This table holds calculated band gap, effective electron mass and effective hole mass for 9 crystals of two elements. The calculations used mBJ and were run in VASP. The geometries come from a prior relaxation carried out with HSE06. The mean atomic mass in the table is not a result of the calculations. It follows from the formula of each crystal.

```
crystal,structure,mean atomic mass (u),band gap (eV),electron mass (mₑ),hole mass (mₑ)
PbTe,rock salt,167.40,1.2,0.17,0.1
PbSe,rock salt,143.09,0.9,0.19,0.2
GeTe,R3m,100.11,0.6,0.18,0.2
SnSe2,I-42d,92.22,2.2,0.44,0.8
BeTe,zinc blende,68.31,2.7,0.40,0.3
BAs,zinc blende,42.87,1.7,0.31,0.3
ZrO2,Pca2_1,41.07,4.8,1.42,2.1
MgS,P3m1,28.18,5.1,0.34,1.3
SiC,P3m1,20.05,2.7,0.39,0.6
```

Crystals with a larger effective electron mass mostly have a larger effective hole mass as well. An exception to this is BeTe. Its effective electron mass (0.40 mₑ) is larger than that of MgS (0.34 mₑ), yet its effective hole mass (0.3 mₑ) is smaller than the 1.3 mₑ of MgS.